### Computed bulk modulus and estimated Vickers hardness of selected crystals of space group P-42m

Calculations with PET-OMAD-S in UPET were carried out for 8 crystals of space group P-42m, and the resulting bulk modulus and estimated Vickers hardness are collected below.

```
crystal,bulk modulus (GPa),estimated Vickers hardness (GPa)
Al2GaInSb4,49,3.96
Al6GaBSb8,55,4.40
Al6GaBAs8,72,6.41
Si14GeSn,82,6.84
Al6GaBP8,89,7.46
Si5GeC2,127,10.32
Al6GaBN8,208,18.69
B4AsPN2,211,24.35
```

Ranking by the estimated Vickers hardness and ranking by the bulk modulus give the same sequence for every crystal in the table. For B4AsPN2, a bulk modulus of 211 GPa is obtained, the highest in the table. The lowest, 49 GPa, is obtained for Al2GaInSb4.